Elemental crystals: volume per atom and density

Calculated values (PBEsol+D3, Quantum ESPRESSO) of the volume per atom and density are listed for 8 elemental crystals.

```
crystal  structure  volume per atom (Å³)  density (g/cm³)
Sb           Pm-3m                 28.54             7.08
Sb             fcc                 25.60             7.90
Nb             fcc                 17.63             8.75
Ga          I4/mmm                 17.19             6.74
Nb             bcc                 17.10             9.02
Pt             bcc                 14.87            21.79
Pt             fcc                 14.71            22.02
Ir             fcc                 13.82            23.10
```

Volume per atom: maximum 28.54 Å³ (Sb (Pm-3m)), minimum 13.82 Å³ (Ir). The volume per atom tends to be smaller where the density is higher.

This does not hold for Sb (fcc) and Ga. The density of Sb (fcc), 7.90 g/cm³, exceeds the 6.74 g/cm³ of Ga, but the volume per atom of Sb (fcc) is larger: 25.60 Å³ against 17.19 Å³. Density is mean atomic mass over volume per atom. For Sb (fcc) the numerator is 121.76 u, for Ga it is 69.72 u, and this difference outweighs the larger volume per atom of Sb (fcc). Hence Sb (fcc) is denser than Ga.